The table below lists the band gaps of 9 crystals that contain sulfur, calculated with WC in Quantum ESPRESSO. The calculations start from structures that had been relaxed beforehand with PBE. The column for mean atomic mass needs no calculation, since it follows from the chemical formula.

\begin{tabular}{lrrr}
\hline
crystal & structure & mean atomic mass (u) & band gap (eV) \\
\hline
Na2SO4 & Fddd & 20.3 & 4.985 \\
Na4SeSO8 & F222 & 23.6 & 3.505 \\
Mg5SeS4 & R3m & 32.9 & 2.482 \\
Na4SeS & Amm2 & 33.8 & 1.309 \\
CdSO4 & Pmn2\_1 & 34.7 & 2.929 \\
Mg2TeS & P4/mmm & 52.1 & 0.872 \\
Cd7SeS6 & R3m & 75.6 & 0.538 \\
CdPb2S3 & P-3m1 & 103.8 & 0.575 \\
Pb4Te3S & Cmmm & 155.5 & 0.000 \\
\hline
\end{tabular}

At 4.985 eV, the band gap of Na2SO4 is the largest listed here. The smallest value, 0.000 eV, is that of Pb4Te3S. As a rule, though with some exceptions, the crystals with the larger band gaps have the lower mean atomic masses.

CdSO4 goes against this trend. Its band gap is larger than that of Mg5SeS4, 2.929 eV against 2.482 eV. Yet its mean atomic mass is higher, 34.7 u against 32.9 u. The 3 crystals that contain oxygen have a mean band gap of 3.806 eV, and the others one of 0.963 eV.